The effective electron mass, density and effective hole mass shown here for 6 crystals that contain antimony are calculated values. The unnamed code was used, with HISS as the method.

| crystal | structure | electron mass (mₑ) | density (g/cm³) | hole mass (mₑ) |
|---|---|---|---|---|
| GaIn6Sb7 | R3 | 0.04 | 5.7 | 0.1 |
| In6BSb7 | R3 | 0.05 | 5.9 | 0.1 |
| AlIn6Sb7 | R3 | 0.05 | 5.5 | 0.1 |
| LiLuRhSb | F-43m | 0.28 | 9.8 | 0.2 |
| LiYRhSb | F-43m | 0.31 | 7.5 | 0.2 |
| LiScRhSb | F-43m | 0.39 | 7.1 | 0.3 |

The density of LiLuRhSb, 9.8 g/cm³, is the highest value in the table. At the other end, 5.5 g/cm³ is obtained for AlIn6Sb7. Crystals with a higher density tend to have a larger effective hole mass as well. This does not hold for every pair. LiLuRhSb has a higher density than LiScRhSb (9.8 g/cm³ against 7.1 g/cm³), but a smaller effective hole mass (0.2 mₑ against 0.3 mₑ). The 3 crystals that contain indium have a mean density of 5.7 g/cm³, the others one of 8.1 g/cm³.